# Calculated net spin moment per atom and Fermi velocity of crystals of two elements

We compute the net spin moment per atom and Fermi velocity of 10 crystals of two elements with LDA, using VASP, and collect the results in the table below. A preceding relaxation with PBEsol provides the crystal structures used here.

```
crystal             net moment per atom (μB)  mean Fermi velocity (×10⁵ m/s)
MnFe (P4/nmm)                            1.4                           1.928
AlNi3 (Cu3Au type)                       0.1                           2.247
FeCo (CsCl type)                         2.2                           2.874
FePd (NiAs type)                         1.5                           3.671
Fe3Ni (C2/m)                             1.5                           2.063
MnTe (NiAs type)                         0.0                           2.448
FeNi3 (I4/mmm)                           1.1                           2.342
MnB (Cmcm)                               0.7                           2.237
Co2Cu (I4/mmm)                           1.1                           2.383
CoSi (CsCl type)                         0.1                           2.554
```

Across the table, the net spin moment per atom gives no clear indication of the Fermi velocity.